For 7 crystals that contain nitrogen, the table gives the Grüneisen parameter, Poisson's ratio, estimated Vickers hardness and linear thermal expansion coefficient at 300 K, as calculated with PET-OMAD-S in UPET.

\begin{tabular}{lrrrrr}
\hline
crystal & structure & Grüneisen parameter at 300 K & Poisson's ratio & estimated Vickers hardness (GPa) & linear thermal expansion at 300 K (×10⁻⁶/K) \\
\hline
GaIn3N4 & Cm & 0.772 & 0.3156 & 8.77 & 4 \\
GaIn2N3 & I-4m2 & 0.833 & 0.3131 & 9.31 & 4 \\
GaInN2 & P-4m2 & 0.860 & 0.3001 & 10.60 & 4 \\
GaInN2 & Cm & 0.732 & 0.2974 & 10.69 & 4 \\
InAlN2 & Cm & 0.711 & 0.2994 & 11.23 & 3 \\
Al2InN3 & P3m1 & 0.746 & 0.2896 & 12.54 & 3 \\
AlN & zinc blende & 0.762 & 0.2530 & 17.32 & 3 \\
\hline
\end{tabular}

The Poisson's ratio tends to be lower where the estimated Vickers hardness is higher. Counterexample: InAlN2 and GaInN2 (Cm). Estimated Vickers hardness: 11.23 GPa and 10.69 GPa. Poisson's ratio: 0.2994 and 0.2974. So InAlN2 has the higher estimated Vickers hardness and yet the higher Poisson's ratio.

Range of the Poisson's ratio: from 0.2530 for AlN to 0.3156 for GaIn3N4. Mean Poisson's ratio: 0.2807 for the 3 crystals that contain aluminium, 0.3065 for the rest.